The density and mean nearest-neighbour distance given below for 9 crystals of three elements were obtained from HSE12s calculations performed with the unnamed plane-wave code. The mean atomic mass listed in the table is not a calculated quantity but follows directly from the chemical formula.

<table>
<tr><th>crystal</th><th>structure</th><th>density (g/cm³)</th><th>mean atomic mass (u)</th><th>mean nearest-neighbour distance (Å)</th></tr>
<tr><td>ZrNi6Si4</td><td>P-6m2</td><td>7.080</td><td>51</td><td>2.291</td></tr>
<tr><td>SrCd2O3</td><td>Cmmm</td><td>6.195</td><td>60</td><td>2.221</td></tr>
<tr><td>SrZn2O3</td><td>Cmmm</td><td>5.328</td><td>44</td><td>2.042</td></tr>
<tr><td>TiSnO4</td><td>I4_1md</td><td>5.808</td><td>38</td><td>1.956</td></tr>
<tr><td>TiNi6Si4</td><td>P-6m2</td><td>6.717</td><td>47</td><td>2.267</td></tr>
<tr><td>In2SeS</td><td>P4/nmm</td><td>5.980</td><td>85</td><td>2.778</td></tr>
<tr><td>TaRuGe</td><td>P-6m2</td><td>13.054</td><td>118</td><td>2.583</td></tr>
<tr><td>Cu4AgSn</td><td>C2</td><td>9.004</td><td>80</td><td>2.642</td></tr>
<tr><td>Ca4As2O</td><td>I4/mmm</td><td>3.415</td><td>47</td><td>2.572</td></tr>
</table>

In most cases, a crystal whose mean atomic mass is higher also has a mean nearest-neighbour distance that is larger. SrCd2O3 and Ca4As2O depart from this trend: SrCd2O3 has the higher mean atomic mass (60 u against 47 u), yet its mean nearest-neighbour distance is smaller (2.221 Å against 2.572 Å).